The table below lists the change in volume per atom and distance to the site's neighbours of 11 point defects in crystals that contain germanium, as calculated with PBEsol in VASP.

```
crystal     crystal structure                      defect  change in volume (%)  mean distance to neighbours (Å)
Pd2Pt2GeSn               Pmmm                    12.5% In                  1.68                             2.78
ZnCu2GeTe4              I-42m  Au-doped, cell of 32 atoms                  0.12                             2.68
Pd2SiGe                  P4mm  Ga-doped, cell of 32 atoms                 -0.26                             2.57
Ca3GeO                  Pm-3m  Cl-doped, cell of 40 atoms                  4.00                             2.55
Si9Ge                   I-4m2                    11.1% Ga                  1.50                             2.43
NiPdGe                 P4/nmm                      25% Co                 -0.23                             2.42
SiGe3                  P6_3mc  Ga-doped, cell of 32 atoms                 -0.10                             2.42
Si5Ge4C                 I-4m2                      10% Ga                  0.45                             2.40
Si5Ge2C3                   C2                      20% Al                  0.05                             2.08
Si5Ge7                     R3                     7.14% N                 -4.96                             2.06
Ge3N4                   I-43d                    16.7% In                  7.25                             2.04
```

At the upper end of the range of changes in volume per atom stands Ge3N4 with 16.7% In with 7.25 %, and at the lower end Si5Ge7 with 7.14% N with -4.96 %. In these data the distance to the site's neighbours shows no consistent dependence on the change in volume per atom. The 6 crystals that contain silicon have a mean change in volume per atom of -0.55 %, compared with 2.56 % for the others.